For 10 crystals of two elements, Fermi velocity and density of states near the Fermi level were calculated with PW91, using FLEUR. The results are collected below. Structure relaxation had been done beforehand with PBE. The mean atomic mass needs no calculation, since it follows from each formula.

<table>
<tr><th>crystal</th><th>structure</th><th>mean Fermi velocity (×10⁵ m/s)</th><th>mean atomic mass (u)</th><th>DOS within 0.2 eV of the Fermi level (states/eV per atom)</th></tr>
<tr><td>TiSi</td><td>I-4m2</td><td>3.829</td><td>37.98</td><td>0.40</td></tr>
<tr><td>SiGe</td><td>I-4m2</td><td>13.166</td><td>50.36</td><td>0.38</td></tr>
<tr><td>Co2Pd</td><td>CdI2 type</td><td>3.670</td><td>74.76</td><td>0.89</td></tr>
<tr><td>ScSb</td><td>rock salt</td><td>6.617</td><td>83.36</td><td>0.18</td></tr>
<tr><td>ZrSe</td><td>NiAs type</td><td>4.170</td><td>85.10</td><td>0.37</td></tr>
<tr><td>TmN</td><td>rock salt</td><td>0.577</td><td>91.47</td><td>5.09</td></tr>
<tr><td>Ni3Pt</td><td>Cu3Au type</td><td>2.538</td><td>92.79</td><td>1.62</td></tr>
<tr><td>HfN</td><td>rock salt</td><td>10.709</td><td>96.25</td><td>0.31</td></tr>
<tr><td>AgMo3</td><td>Cmmm</td><td>5.633</td><td>98.93</td><td>0.69</td></tr>
<tr><td>InAu</td><td>Cmmm</td><td>9.036</td><td>155.89</td><td>0.41</td></tr>
</table>

Fermi velocity and density of states near the Fermi level mostly change in opposite directions, with higher Fermi velocities going along with lower densities of states near the Fermi level. Compare SiGe and ScSb. With 13.166 ×10⁵ m/s, the Fermi velocity of SiGe is higher than the 6.617 ×10⁵ m/s of ScSb, yet its density of states near the Fermi level, 0.38 states/eV per atom, is higher than 0.18 states/eV per atom. SiGe and TmN mark the two ends of the range in Fermi velocity, with 13.166 ×10⁵ m/s and 0.577 ×10⁵ m/s.